# Longitudinal speed of sound, Young's modulus, formation energy and mean nearest-neighbour distance of crystals that contain magnesium from calculation

The following table gives the longitudinal speed of sound, Young's modulus, formation energy and mean nearest-neighbour distance for 19 crystals that contain magnesium. These values come from PET-OMat-S calculations carried out in UPET 0.3.1.

```
crystal,structure,longitudinal speed of sound (km/s),Young's modulus (GPa),formation energy (eV/atom),mean nearest-neighbour distance (Å)
RbNdMgHg,F-43m,2.48,25.0,0.121,3.5150
Mg6SiSn2,Immm,5.24,73.7,-0.161,2.8181
Mg4CoNiIr10B4,P4/m,4.95,243.9,-0.380,2.2974
MgMnTe2,P-4m2,3.52,30.7,-0.498,2.7670
MgCd3Te4,P-43m,3.19,33.3,-0.567,2.8400
MgCuSeS,Pmm2,4.44,29.9,-0.649,2.3602
Y2MgAu2Sn,P3m1,3.36,58.8,-0.696,2.8675
MgZnCd6Se5S3,Cm,3.88,45.9,-0.720,2.5533
Mg4Hg4Se3S5,R3m,3.69,43.6,-0.726,2.5441
MgHgS2,I-42d,3.98,48.2,-0.767,2.4989
MgZnCd2Se4,Imm2,3.85,47.8,-0.787,2.5708
LiMg4B3N6,Im-3m,8.12,129.3,-0.812,1.6744
Mg2Zn5CdSe8,R3m,4.15,56.9,-0.820,2.5117
MgZnCd2Se2S2,Fmm2,4.23,52.2,-0.827,2.4756
MgCdSe2,Pmc2_1,3.86,41.7,-0.938,2.6204
Mg3Zn3Se5S,Cm,4.48,54.8,-0.977,2.4790
Mg4ZrSi2SnN8,P1,7.81,192.3,-1.023,1.8803
MgHf4ZnI2N6,I4/mmm,4.59,146.6,-1.164,2.2969
Mg3SeS2,I-4m2,5.48,46.9,-1.357,2.4944
```

The Young's modulus spans from 25.0 GPa for RbNdMgHg to 243.9 GPa for Mg4CoNiIr10B4. A higher longitudinal speed of sound is, in most cases, accompanied by a higher Young's modulus. Compared with Y2MgAu2Sn, MgCuSeS has a higher longitudinal speed of sound (4.44 km/s against 3.36 km/s) but a lower Young's modulus (29.9 GPa against 58.8 GPa), contrary to the trend. Mg3SeS2 and Mg2Zn5CdSe8 likewise do not follow the tendency. The longitudinal speed of sound is higher for Mg3SeS2 (5.48 km/s) than for Mg2Zn5CdSe8 (4.15 km/s), whereas the Young's modulus is lower for Mg3SeS2 (46.9 GPa) than for Mg2Zn5CdSe8 (56.9 GPa).

These calculations do not establish that every listed crystal can be made. Some are known only on paper.